The following table summarises the c-axis phonon-limited resistivity at 300 K, volume per atom and Fermi velocity of 10 crystals of space group P-6m2 that contain molybdenum, each calculated with PBEsol as implemented in the unnamed code.

| crystal | c-axis phonon-limited resistivity at 300 K (μΩ cm) | volume per atom (Å³) | mean Fermi velocity (×10⁵ m/s) |
|---|---|---|---|
| AlMoC2 | 9 | 11.372 | 7.706 |
| Mo2AsP | 10 | 14.931 | 5.782 |
| RuMoGe | 15 | 14.286 | 5.235 |
| Ir3Mo | 19 | 14.294 | 4.734 |
| Mo2SbAs | 18 | 17.427 | 4.723 |
| Mo2SbP | 16 | 16.465 | 4.721 |
| Mo2GeC | 14 | 12.695 | 4.417 |
| Mo2BAs | 17 | 13.245 | 4.347 |
| ZrMoC2 | 20 | 11.167 | 4.252 |
| TaMoC2 | 62 | 10.702 | 3.729 |

- Of all entries, TaMoC2 shows the highest c-axis phonon-limited resistivity at 300 K, at 62 μΩ cm, while AlMoC2 shows the lowest c-axis phonon-limited resistivity at 300 K, at 9 μΩ cm.
- In most cases, a higher Fermi velocity goes together with a lower c-axis phonon-limited resistivity at 300 K.
- A comparison of Ir3Mo with Mo2GeC runs against this tendency: Ir3Mo has a higher Fermi velocity (4.734 ×10⁵ m/s against 4.417 ×10⁵ m/s), and yet its c-axis phonon-limited resistivity at 300 K, 19 μΩ cm, is higher than the 14 μΩ cm of Mo2GeC.